# Exercise: formation energy, refractive index and volume per atom for a set of crystals of space group I-4

The formation energy, refractive index and volume per atom of 11 crystals of space group I-4 appear in the table that follows. They come from calculations with PBEsol, carried out in the unnamed plane-wave code. Unlike the other columns, the mean atomic mass needs no calculation beyond the formula itself.

\begin{tabular}{lrrrr}
\hline
crystal & formation energy (eV/atom) & mean atomic mass (u) & long-wavelength refractive index & volume per atom (Å³) \\
\hline
AlPO4 & -2.687 & 20.33 & 1.5 & 15.65 \\
LiGeBO4 & -2.165 & 22.05 & 1.8 & 10.02 \\
CaMgAlAgS4 & -1.213 & 40.93 & 2.2 & 23.27 \\
LuYV2O8 & -3.044 & 41.15 & 2.3 & 11.40 \\
YV2AlO8 & -2.696 & 28.81 & 2.4 & 10.40 \\
Lu2VBiO8 & -2.505 & 61.49 & 2.4 & 11.97 \\
YV2GaO8 & -2.493 & 32.38 & 2.5 & 10.66 \\
ZnAl2Se4 & -0.797 & 62.18 & 2.6 & 23.53 \\
MgGa2Se4 & -0.762 & 68.52 & 2.6 & 24.95 \\
MgCdSi2P4 & -0.317 & 39.60 & 3.2 & 20.81 \\
MgCdGe2P4 & -0.201 & 50.73 & 3.3 & 22.01 \\
\hline
\end{tabular}

The formation energy and the refractive index broadly rise together: the crystals with a higher formation energy are, for the most part, those with a higher refractive index. This does not hold for every pair. Although the formation energy of LiGeBO4 (−2.165 eV/atom) is higher than that of YV2AlO8 (−2.696 eV/atom), the refractive index of LiGeBO4 is lower: 1.8 against 2.4. We cannot tell from such calculations whether every crystal here can be made, and some are known only on paper.